# Crystals of four elements: net spin moments per atom

The following table covers 10 crystals of four elements and gives their net spin moments per atom as calculated with LDA in SIESTA 5.4.2. The structures are relaxed with r2SCAN first and then used as they are. The mean atomic mass column reflects the formula of each crystal, not a computed value.

| crystal | mean atomic mass (u) | net moment per atom (μB) |
|---|---|---|
| Co3NiCu8Ag4 (P3m1) | 73.5 | 0.322 |
| ZrTi2VN4 (C2/m) | 36.7 | 0.078 |
| Cs2TlMoF6 (Fm-3m) | 68.0 | 0.300 |
| ZrHf2MoO8 (P-42m) | 56.0 | 0.167 |
| Ta4FeTe4Se4 (F-43m) | 123.5 | 0.314 |
| Hf2TiVO8 (Pmm2) | 48.6 | 0.076 |
| AlFe2BiO6 (R3) | 44.4 | 0.005 |
| Mn2AlCo4Ge (P4/mmm) | 55.7 | 1.127 |
| HfNb2CrC4 (R3m) | 58.0 | 0.202 |
| In2CuSnO6 (P-6m2) | 50.8 | 0.105 |

- At 1.127 μB, the net spin moment per atom of Mn2AlCo4Ge is the largest in the set. AlFe2BiO6 has the smallest, 0.005 μB.
- A higher mean atomic mass usually goes with a larger net spin moment per atom in this set.
- The trend fails for Cs2TlMoF6 against Mn2AlCo4Ge: Cs2TlMoF6 leads in mean atomic mass (68.0 u against 55.7 u), but its net spin moment per atom is smaller (0.300 μB against 1.127 μB).
- ZrHf2MoO8 and Mn2AlCo4Ge share almost the same mean atomic mass (56.0 u, 55.7 u) and still differ clearly in net spin moment per atom (0.167 μB, 1.127 μB).